## Table of formation energy and band gap for crystals that contain strontium

For 7 crystals that contain strontium, the formation energy and band gap were calculated with PBEsol in Quantum ESPRESSO and collected in the table below.

| crystal | formation energy (eV/atom) | band gap (eV) |
|---|---|---|
| BaSrTiSnO6 (P4mm) | -2.77 | 1.90 |
| Sr2GaSbO6 (P4/mbm) | -2.29 | 0.86 |
| Sr3As2 (Fdd2) | -1.03 | 0.73 |
| SrLi4P2 (R-3m) | -0.85 | 0.90 |
| BaSrBi (I4/mmm) | -0.77 | 0.00 |
| SrN2 (I4/mmm) | -0.65 | 0.00 |
| SrCaW2Se6 (P4/mmm) | -0.53 | 0.00 |

A higher formation energy mostly went together with a smaller band gap. Not every crystal followed this tendency. SrLi4P2, with a formation energy of -0.85 eV/atom, had a higher formation energy than Sr2GaSbO6 (-2.29 eV/atom), yet its band gap of 0.90 eV was larger than the 0.86 eV of Sr2GaSbO6.